## Table of density and volume per atom: crystals of space group Fmm2 that contain antimony

For 16 crystals of space group Fmm2 that contain antimony, the density and volume per atom were calculated with PBEsol using VASP, and the table gives the results. The mean atomic mass column is derived from each formula rather than computed.

| crystal | mean atomic mass (u) | density (g/cm³) | volume per atom (Å³) |
|---|---|---|---|
| Au12Bi3Sb | 194.5 | 16.136 | 20.0 |
| Au12Pb3Sb | 194.2 | 15.993 | 20.2 |
| In8Sb7As | 115.4 | 5.670 | 33.8 |
| Ag12Sn3Sb | 110.8 | 10.067 | 18.3 |
| Cu3SbTe4 | 102.8 | 6.274 | 27.2 |
| AlAg12SiSb2 | 99.6 | 9.488 | 17.4 |
| Ga2In2Sb3P | 95.7 | 5.467 | 29.1 |
| Ga3InSb2As2 | 89.7 | 5.530 | 26.9 |
| Al2GaInSb2As2 | 79.0 | 4.842 | 27.1 |
| Na3SbAs2I2 | 74.3 | 4.162 | 29.6 |
| Al2Ga2SbAs3 | 67.5 | 4.623 | 24.2 |
| Ca12Bi2Sb3PO3 | 64.0 | 4.310 | 24.6 |
| Al3InSb2P2 | 62.7 | 4.047 | 25.7 |
| Na3SbAs2Br2 | 62.5 | 4.048 | 25.7 |
| Na3SbAs2Cl2 | 51.4 | 3.620 | 23.6 |
| Mg6SbAs2P | 44.8 | 3.063 | 24.3 |

In most pairs, the crystal with the higher density also has the higher mean atomic mass. The tendency fails for AlAg12SiSb2 and In8Sb7As. Although AlAg12SiSb2 has the higher density, 9.488 g/cm³ against 5.670 g/cm³, its mean atomic mass of 99.6 u is lower than the 115.4 u of In8Sb7As. Heavier atoms would raise the density of In8Sb7As, but they take up more room: 33.8 Å³ per atom for In8Sb7As, 17.4 Å³ for AlAg12SiSb2. As density is mean atomic mass over volume per atom, the volume wins and In8Sb7As is less dense.